Here are calculated values for 15 films that contain fluorine, covering mean nearest-neighbour distance and ionisation energy, obtained with PBE using GPAW.

```
crystal         crystal structure                     film  mean nearest-neighbour distance (Å)  ionisation energy (eV)
Rb2SnF6(10-10)              P-3m1                   10.7 Å                                2.199                   7.434
SrMgF4(010)                Cmc2_1                    7.4 Å                                2.063                   8.057
BaCaF4(11-20)                R-3m                    6.3 Å                                2.393                   6.229
MgZnF4(100)               P-42_1m                    9.5 Å                                1.989                   8.918
BaSrF4(100)                Pmn2_1                    6.0 Å                                2.437                   7.215
CdF2(111)                fluorite                   19.0 Å                                2.371                   8.283
Cs2IF(11-20)                 R-3m                    9.6 Å                                3.095                   5.156
YTeF(100)                  P4/nmm                    6.1 Å                                2.503                   4.123
K3Ag2F5(001)                    –  14 Å, Ag at the surface                                2.548                   6.149
CuAgF4(001)                P2_1/c                   11.4 Å                                1.913                   6.916
Sr2NF(11-20)                 R-3m                    7.6 Å                                2.445                   2.415
BaF2(010)                    Pnma                    8.2 Å                                2.585                   6.856
SrF2(311)                fluorite                    5.3 Å                                2.320                   6.158
KAlF4(100)                  I-4m2                   18.3 Å                                1.888                   8.876
LuF3(11-20)                 P-3m1                    5.8 Å                                2.164                   7.764
```

Looking at the ionisation energy, the extremes are MgZnF4(100) at 8.918 eV and Sr2NF(11-20) at 2.415 eV. As a rough rule in this table, the mean nearest-neighbour distance is smaller for crystals whose ionisation energy is higher, although not every pair follows it. One pair that goes against the trend is CdF2(111) and CuAgF4(001). The ionisation energy is 8.283 eV for CdF2(111) and 6.916 eV for CuAgF4(001), while the mean nearest-neighbour distance is 2.371 Å and 1.913 Å, so the mean nearest-neighbour distance of CdF2(111) is larger despite its higher ionisation energy. BaSrF4(100) versus SrF2(311) breaks the pattern too. Although BaSrF4(100) is the one with the higher ionisation energy (7.215 eV, where SrF2(311) has 6.158 eV), its mean nearest-neighbour distance is larger, with 2.437 Å for BaSrF4(100) compared with 2.320 Å for SrF2(311). For CuAgF4(001) and BaF2(010) the ionisation energy is practically the same (6.916 eV and 6.856 eV), whereas the mean nearest-neighbour distance comes out at 1.913 Å and 2.585 Å respectively.